The table holds the minimum direct gap, surface energy, electron affinity and ionisation energy of 9 films with (11-20) faces. All values are my own calculations with r2SCAN, run in the unnamed code.

```
crystal          crystal structure    film  minimum direct gap (eV)  surface energy (J/m²)  electron affinity (eV)  ionisation energy (eV)
Y2ScGaN4(11-20)                R3m   4.9 Å                     1.18                   2.02                    2.27                    3.45
MgS2(11-20)                   R-3m  15.9 Å                     1.52                   0.67                    3.93                    5.33
MgZn4Te5(11-20)                R3m   4.3 Å                     2.54                   0.27                    3.13                    5.67
InGaZnO4(11-20)                R3m   6.7 Å                     2.23                   1.21                    4.40                    6.51
GaCuO2(11-20)                 R-3m   8.9 Å                     0.98                   1.18                    3.75                    4.73
BaNiF6(11-20)                 R-3m  11.0 Å                     1.92                   0.30                    7.11                    8.96
MgGaInO4(11-20)                R3m   8.4 Å                     2.34                   1.36                    3.84                    6.18
Ga2BiSb(11-20)                 R3m  11.2 Å                     0.32                   0.47                    4.08                    4.40
Al2InN3(11-20)                P3m1   8.1 Å                     1.44                   1.75                    3.84                    5.28
```

The largest minimum direct gap here belongs to MgZn4Te5(11-20), at 2.54 eV. At the other end is Ga2BiSb(11-20), with 0.32 eV. Where the ionisation energy is higher, the minimum direct gap tends to be larger too, with some exceptions. BaNiF6(11-20) does not fit this: its ionisation energy is higher than that of MgZn4Te5(11-20) (8.96 eV against 5.67 eV), yet its minimum direct gap is smaller (1.92 eV against 2.54 eV).